For 11 crystals with the zinc-blende structure I calculated the densities with PBE0, using VASP, and collected the results in the table below. The mean atomic mass is listed for reference. It is fixed by the composition, not computed.

```
crystal,density (g/cm³),mean atomic mass (u)
HgS,7.40,116.33
KI,2.21,83.00
KCl,1.44,37.27
KBr,1.97,59.50
GaP,4.10,50.35
GaGe,5.04,71.18
ZnSe,5.17,72.18
BN,3.54,12.41
RbBr,2.37,82.69
CdTe,5.64,120.00
HgTe,7.67,164.09
```

As a rough rule, crystals with a higher density here also tend to have a higher mean atomic mass, though not in every case. GaP and KI go against the trend. The density is higher for GaP (4.10 g/cm³ versus 2.21 g/cm³), but the mean atomic mass of GaP (50.35 u) is lower than that of KI (83.00 u). Why is KI less dense than GaP when its atoms are heavier? Each atom takes up more space, 62.4 Å³ against 20.4 Å³, and that more than makes up for the extra mass. In KCl 1.44 g/cm³, KBr 1.97 g/cm³, KI 2.21 g/cm³, one element is replaced by heavier members of the same group, and each step gives a larger value of the density. Splitting the table helps here: 3 crystals contain potassium, with a mean density of 1.87 g/cm³, while the others average 5.12 g/cm³. The density ranges from 1.44 g/cm³ for KCl up to 7.67 g/cm³ for HgTe.